We ran PBE calculations in SIESTA for 14 crystals that contain potassium, and the table gives their band gaps. The crystal structures had been relaxed with PBEsol before these calculations. Mean atomic masses are listed for reference. They follow from the formula alone.

```
crystal	structure	band gap (eV)	mean atomic mass (u)
KLiNb2Se4	P-3m1	0.71	68.47
KAuO2	P-3m1	0.00	67.02
KPtS6I	P-31c	0.16	61.49
CsKGaAgCl6	P4_2/mmc	0.23	56.23
KZr2BiO6	P4/mmm	2.07	52.65
K2NaLiTa4O12	Amm2	2.21	51.20
KLaSn2O6	P4/mmm	1.32	51.14
KLaRu2O6	P4/mmm	0.00	47.61
K2TaNbO6	R3m	1.95	44.80
K2MnAuF6	Fm-3m	0.00	44.41
K4ZnP2	R-3m	1.09	40.53
KAgSiO3	C2/c	1.69	37.18
KNbO3	Amm2	1.88	36.00
K2TiCoO4	Pmm2	0.00	31.12
```

The mean atomic masses do not follow the band gaps in any recognisable pattern. Averaged over the 9 crystals that contain oxygen, the band gap is 1.24 eV, against 0.44 eV for the rest.

With PBE, calculated band gaps tend to come out smaller than measured values.